Calculations with SevenNet-0, run in SevenNet, gave the formation energy and volume per atom of 8 crystals of space group I4/mcm, which are listed in the table. The mean atomic mass was taken from the chemical formula and was not calculated.

```
crystal   formation energy (eV/atom)  mean atomic mass (u)  volume per atom (Å³)
Cs3CdBr5                     −1.6300                 101.2                43.719
Cs3CoBr5                     −1.4570                  95.2                41.526
RuPbO3                       −0.9811                  71.3                12.749
MgHfO3                       −2.8907                  50.2                12.500
CaSnO3                       −2.2248                  41.4                12.988
YGaO3                        −2.6320                  41.3                11.260
MgZrO3                       −2.7111                  32.7                12.929
MgTiO3                       −2.7397                  24.0                10.711
```

On the whole, the mean atomic mass was higher where the volume per atom was larger, although the tendency was not strict. CaSnO3 did not follow this tendency. Its volume per atom was larger than that of RuPbO3 (12.988 Å³ against 12.749 Å³), yet its mean atomic mass was lower, at 41.4 u against 71.3 u. For MgTiO3 10.711 Å³, MgZrO3 12.929 Å³, MgHfO3 12.500 Å³, which differed only in one element taken from further down the same group, the volume per atom did not rise or fall consistently.